The values in the table are computed ones: the density and band gap of 8 crystals that contain silver, from HSEsol runs in the unnamed code. The mean atomic mass is included for reference and is simply worked out from the formula of each crystal. Calculations of this kind do not tell us whether all of these crystals can actually be made. Some of them exist only on paper.

| crystal | structure | density (g/cm³) | mean atomic mass (u) | band gap (eV) |
|---|---|---|---|---|
| LiAl2AgS4 | I-4 | 3.08 | 37.13 | 3.9 |
| LiAl2AgSe4 | I-4 | 4.32 | 60.58 | 3.1 |
| LiAl2AgTe4 | I-4 | 4.79 | 84.90 | 2.8 |
| NaGa2AgTe4 | I-4 | 5.16 | 97.59 | 1.6 |
| Zr3Al3Ag2Pd | P-62m | 6.98 | 75.20 | 0.0 |
| Cu2AgSn3 | R-3c | 8.32 | 98.52 | 0.0 |
| CuAg5Sn6 | R-3 | 8.37 | 109.60 | 0.0 |
| AgSn | NiAs type | 8.40 | 113.29 | 0.0 |

The band gap and the density broadly run against each other here. Where the band gap is larger, the density is mostly lower.